# Table of band gap, electron affinity and ionisation energy for films that contain chlorine

Using GPAW 26.7.0, the band gap, electron affinity and ionisation energy of 11 films that contain chlorine were calculated with HSE06@PBE. The results are tabulated below. The calculations were performed on structures relaxed in advance with PBEsol.

| crystal | crystal structure | film | band gap (eV) | electron affinity (eV) | ionisation energy (eV) |
|---|---|---|---|---|---|
| CaICl(111) | – | 8 Å, I at the surface | 5.6 | 2.153 | 7.744 |
| GaCl2(001) | Pnna | 14.2 Å | 4.7 | 2.944 | 7.669 |
| CsCl(001) | rock salt | 6.9 Å | 5.9 | 0.896 | 6.772 |
| Zr3Si3N6Cl2F4(010) | – | 7 Å, Cl at the surface | 4.3 | 2.473 | 6.737 |
| CsRbCl2(110) | P4/mmm | 6.7 Å | 5.8 | 0.954 | 6.726 |
| BiSeCl(001) | Pnma | 15.0 Å | 2.4 | 3.997 | 6.367 |
| NaAgBrCl(11-20) | R3m | 6.1 Å | 3.9 | 2.466 | 6.336 |
| Li2HCl(11-20) | R-3m | 15.0 Å | 4.7 | 1.508 | 6.239 |
| Sr2CN2Cl2(010) | C2/m | 8.5 Å | 4.3 | 1.349 | 5.646 |
| Cd4SbPCl2(11-20) | – | 9 Å, Sb at the surface | 1.5 | 3.972 | 5.433 |
| Li4NCl(11-20) | R-3m | 7.2 Å | 2.5 | 1.808 | 4.295 |

The ionisation energy ranges from 4.295 eV for Li4NCl(11-20) to 7.744 eV for CaICl(111). Crystals with a higher ionisation energy mostly have a larger band gap as well. One exception is given by BiSeCl(001) and Sr2CN2Cl2(010), with values of ionisation energy of 6.367 eV and 5.646 eV and values of band gap of 2.4 eV and 4.3 eV. Here the crystal with the higher ionisation energy, BiSeCl(001), has the smaller band gap. A second departure is seen between GaCl2(001) and CsRbCl2(110). The ionisation energy is higher for GaCl2(001) (7.669 eV) than for CsRbCl2(110) (6.726 eV), whereas the band gap is smaller for GaCl2(001) (4.7 eV) than for CsRbCl2(110) (5.8 eV). Averaged over the 3 crystals that contain nitrogen, the ionisation energy is 5.559 eV. The remaining crystals average 6.661 eV.